## Calculated density and Poisson's ratio for crystals of space group R3m

Calculated values only: density and Poisson's ratio of 10 crystals of space group R3m, obtained with SevenNet 0.13.0 at the SevenNet-0 level.

| crystal | density (g/cm³) | Poisson's ratio |
|---|---|---|
| Al3Ga2As5 | 4.185 | 0.2921 |
| Ti2FeCoSb2 | 7.347 | 0.3465 |
| MgZnCd2S4 | 3.855 | 0.3448 |
| ZnGeAs2 | 5.033 | 0.4070 |
| GdY2Fe9 | 7.605 | 0.3271 |
| ZnHgTeSe | 6.546 | 0.3640 |
| TiMo2Si2C5 | 4.989 | 0.4210 |
| HfTiC | 8.675 | 0.3459 |
| HfVMoC2 | 9.414 | 0.3620 |
| GaInAsN | 5.758 | 0.4427 |

The density and the Poisson's ratio do not follow each other in any clear way here.